Films that contain gold: work function and surface energy

Below are 8 films that contain gold. Their work function and surface energy come from calculations with PBEsol in GPAW 26.7.0.

| crystal | crystal structure | film | work function (eV) | surface energy (J/m²) |
|---|---|---|---|---|
| AuPd2(001) | Cmcm | 9.9 Å | 5.4 | 1.69 |
| Cu9Au2Pt(0001) | P-3m1 | 19.2 Å | 5.1 | 1.45 |
| CuAu(110) | P4/mmm | 16.0 Å | 5.0 | 1.40 |
| TiAg2Au(110) | P4/mmm | 4.8 Å | 4.3 | 1.15 |
| Ag5Au4(110) | I4/mmm | 12.2 Å | 4.8 | 1.11 |
| CuAgAuSn(11-20) | P3m1 | 4.2 Å | 4.4 | 0.85 |
| Cu3AuSn4(10-10) | P-3m1 | 3.6 Å | 4.4 | 0.75 |
| AuSn4(001) | Ccce | 12.9 Å | 4.2 | 0.62 |

The work function is largest for AuPd2(001), at 5.4 eV. It is smallest for AuSn4(001), at 4.2 eV. Crystals with a higher surface energy mostly have a larger work function as well. This is a trend, not a strict rule. TiAg2Au(110) and CuAgAuSn(11-20) go against this trend. The surface energy of TiAg2Au(110) is higher (1.15 J/m² against 0.85 J/m²). But its work function is smaller (4.3 eV against 4.4 eV). The mean work function is 4.3 eV for the 3 crystals that contain tin. It is 4.9 eV for the other crystals.